Each of the 10 crystals that contain aluminium in the table was calculated with WC using GPAW, and the columns give their band gap and density.

| crystal | structure | band gap (eV) | density (g/cm³) |
|---|---|---|---|
| Al2InSb3 | P3m1 | 0.69 | 4.812 |
| AlCo | P2_13 | 0.00 | 6.018 |
| AlGaS3 | R32 | 1.32 | 3.624 |
| AlGaPN | I2_12_12_1 | 1.71 | 3.878 |
| AlAu | P4/nmm | 0.00 | 11.099 |
| Al8CoCuRu2 | P4/mmm | 0.00 | 4.635 |
| Al5W | P6_322 | 0.00 | 5.793 |
| GaAlAs2 | P-4m2 | 0.96 | 4.454 |
| Al5Mo | P6_322 | 0.00 | 4.194 |
| InAlN2 | P3m1 | 0.93 | 5.465 |

Crystals with a higher density tend to have a smaller band gap, although the trend is not without exceptions. InAlN2 and Al5Mo go against this trend. InAlN2 has the higher density of the two (5.465 g/cm³ against 4.194 g/cm³), yet its band gap, 0.93 eV, is larger than that of Al5Mo, 0.00 eV.